Comparing effective electron mass, volume per atom and minimum direct gap across crystals of space group Fm-3m that contain bromine

The table gives calculated values for 8 crystals of space group Fm-3m that contain bromine. It shows the effective electron mass, volume per atom and minimum direct gap. We used PBEsol in VASP for all of them.

```json
[
  {"crystal": "Cs2SnBr6", "electron mass (mₑ)": 0.340, "volume per atom (Å³)": 35.06, "minimum direct gap (eV)": 1.27},
  {"crystal": "Ag2SeBr6", "electron mass (mₑ)": 0.236, "volume per atom (Å³)": 26.84, "minimum direct gap (eV)": 0.80},
  {"crystal": "K2TeBr6", "electron mass (mₑ)": 0.342, "volume per atom (Å³)": 33.32, "minimum direct gap (eV)": 2.10},
  {"crystal": "NaSr2BrO6", "electron mass (mₑ)": 0.481, "volume per atom (Å³)": 12.40, "minimum direct gap (eV)": 1.00},
  {"crystal": "Ag2SnBr6", "electron mass (mₑ)": 0.456, "volume per atom (Å³)": 28.68, "minimum direct gap (eV)": 0.49},
  {"crystal": "K2PtBr6", "electron mass (mₑ)": 0.413, "volume per atom (Å³)": 29.89, "minimum direct gap (eV)": 1.00},
  {"crystal": "Cs2RbAsBr6", "electron mass (mₑ)": 0.455, "volume per atom (Å³)": 38.96, "minimum direct gap (eV)": 2.85},
  {"crystal": "Li3YBr6", "electron mass (mₑ)": 0.427, "volume per atom (Å³)": 30.24, "minimum direct gap (eV)": 2.95}
]
```

Of all the crystals, Cs2RbAsBr6 has the largest volume per atom (38.96 Å³). NaSr2BrO6 has the smallest volume per atom (12.40 Å³). The minimum direct gap and the volume per atom tend to rise together. A crystal with a larger minimum direct gap usually has a larger volume per atom too. NaSr2BrO6 does not fit the trend when compared with Ag2SnBr6. It has the larger minimum direct gap of the two (1.00 eV and 0.49 eV). However, its volume per atom is smaller (12.40 Å³ and 28.68 Å³).